Below are 6 crystals of four elements. Their effective electron mass, band gap and volume per atom come from PBEsol calculations run in the unnamed plane-wave code.

<table>
<tr><th>crystal</th><th>electron mass (mₑ)</th><th>band gap (eV)</th><th>volume per atom (Å³)</th></tr>
<tr><td>Al2TlAgF8 (I4/mmm)</td><td>1.53</td><td>2.955</td><td>13.4</td></tr>
<tr><td>GdAl2GaO6 (Cm)</td><td>0.82</td><td>2.674</td><td>11.3</td></tr>
<tr><td>YSc2AlO6 (P-6m2)</td><td>0.62</td><td>3.462</td><td>12.1</td></tr>
<tr><td>SrSc2SnO6 (R32)</td><td>0.40</td><td>1.405</td><td>12.7</td></tr>
<tr><td>ScTaPb2O6 (Pmm2)</td><td>0.32</td><td>2.447</td><td>13.5</td></tr>
<tr><td>Ga2BSbAs2 (P3m1)</td><td>0.20</td><td>0.697</td><td>21.0</td></tr>
</table>

As a tendency, the crystals with the larger effective electron masses are also those with the larger band gaps, with some exceptions. This does not hold for Al2TlAgF8 against YSc2AlO6. With 1.53 mₑ its effective electron mass is larger than the 0.62 mₑ of YSc2AlO6, but its band gap is smaller: 2.955 eV compared with 3.462 eV. Averaged over the 3 crystals that contain aluminium, the band gap is 3.030 eV. Over the rest it is 1.516 eV. No crystal here has a band gap above that of YSc2AlO6, which is 3.462 eV, and none has one below that of Ga2BSbAs2, which is 0.697 eV.

Band gaps calculated with PBEsol are usually smaller than measured ones. Whether every crystal listed here can actually be made is not something these calculations tell us. Some are known only on paper.